**Palladium-doped crystals and their calculated distance to the site's neighbours and change in volume per atom**

The table lists the distance to the site's neighbours and change in volume per atom of 7 palladium-doped crystals, calculated with r2SCAN+rVV10 in the unnamed plane-wave code.

```
crystal   crystal structure                      defect  mean distance to neighbours (Å)  change in volume (%)
Hf3N4                 I-43d  Pd-doped, cell of 28 atoms                           2.3854                 0.385
ZnS                  P6_3mc  Pd-doped, cell of 36 atoms                           2.3793                 0.335
Cu3Au            Cu3Au type  Pd-doped, cell of 32 atoms                           2.6016                −0.750
SnS2              CdI2 type  Pd-doped, cell of 27 atoms                           2.4129                −1.397
CdTe            zinc blende  Pd-doped, cell of 32 atoms                           2.6326                −1.751
PbSe              rock salt  Pd-doped, cell of 32 atoms                           2.8409                −3.206
GeSb2Te4                R3m  Pd-doped, cell of 28 atoms                           2.8402                −3.510
```

The change in volume per atom ranges from −3.510 % for Pd-doped GeSb2Te4 to 0.385 % for Pd-doped Hf3N4. A larger distance to the site's neighbours generally goes with a smaller change in volume per atom in this set. Comparing Pd-doped Hf3N4 with Pd-doped ZnS gives a counterexample. The distance to the site's neighbours of Pd-doped Hf3N4 (2.3854 Å) exceeds that of Pd-doped ZnS (2.3793 Å), while the change in volume per atom of Pd-doped Hf3N4 (0.385 %) is larger than that of Pd-doped ZnS (0.335 %).